For 12 point defects in crystals that contain germanium, the outward shift of the neighbours and maximum shift of a host atom were calculated with PET-OMat-S using UPET. The results are tabulated below.

```json
[
  {"crystal": "Si4Ge5Pb", "crystal structure": "R3m", "defect": "Pb-on-Si antisite (site 4 of 4), cell of 30 atoms", "mean outward shift of neighbours (Å)": 0.236, "max. shift of a host atom (Å)": 0.2},
  {"crystal": "GeSb2Te2S2", "crystal structure": "–", "defect": "Te-on-S antisite (3-fold site), sheet, cell of 28 atoms", "mean outward shift of neighbours (Å)": 0.117, "max. shift of a host atom (Å)": 0.4},
  {"crystal": "Mg2SiGeN4", "crystal structure": "P2_1", "defect": "Ge-on-Si antisite, cell of 32 atoms", "mean outward shift of neighbours (Å)": 0.100, "max. shift of a host atom (Å)": 0.1},
  {"crystal": "Si2GeC", "crystal structure": "P6_3mc", "defect": "Si vacancy (3-fold site), cell of 31 atoms", "mean outward shift of neighbours (Å)": 0.079, "max. shift of a host atom (Å)": 1.9},
  {"crystal": "Si3GeC2", "crystal structure": "Pmm2", "defect": "Si vacancy (site 1 of 4), cell of 23 atoms", "mean outward shift of neighbours (Å)": 0.035, "max. shift of a host atom (Å)": 1.9},
  {"crystal": "Ti2SiGe", "crystal structure": "Pmmm", "defect": "Ge-on-Ti antisite (site 2 of 2), cell of 32 atoms", "mean outward shift of neighbours (Å)": 0.026, "max. shift of a host atom (Å)": 0.2},
  {"crystal": "ZnGeP2", "crystal structure": "I-42d", "defect": "Zn-on-Ge antisite, cell of 32 atoms", "mean outward shift of neighbours (Å)": 0.007, "max. shift of a host atom (Å)": 0.1},
  {"crystal": "SiGe", "crystal structure": "I-4m2", "defect": "Si-on-Ge antisite (next to 2 Ge and 2 Si), −0.8% biaxial strain in the (001) plane, cell of 30 atoms", "mean outward shift of neighbours (Å)": -0.043, "max. shift of a host atom (Å)": 0.0},
  {"crystal": "GeSb2Te4", "crystal structure": "R-3m", "defect": "Ge-on-Sb antisite, cell of 28 atoms", "mean outward shift of neighbours (Å)": -0.097, "max. shift of a host atom (Å)": 0.2},
  {"crystal": "SiGe2C", "crystal structure": "P3m1", "defect": "C vacancy, cell of 35 atoms", "mean outward shift of neighbours (Å)": -0.242, "max. shift of a host atom (Å)": 1.6},
  {"crystal": "GeS2", "crystal structure": "I-42d", "defect": "S vacancy, cell of 23 atoms", "mean outward shift of neighbours (Å)": -0.359, "max. shift of a host atom (Å)": 0.5},
  {"crystal": "Si2Ge3Sn", "crystal structure": "P3m1", "defect": "Si vacancy (next to 1 Ge and 3 Si), cell of 23 atoms", "mean outward shift of neighbours (Å)": -0.533, "max. shift of a host atom (Å)": 1.9}
]
```

At the top of the range for outward shift of the neighbours stood the Pb-on-Si antisite in Si4Ge5Pb with 0.236 Å, and at the bottom stood the Si vacancy in Si2Ge3Sn with -0.533 Å. In this table, knowing the maximum shift of a host atom of a crystal said little about its outward shift of the neighbours.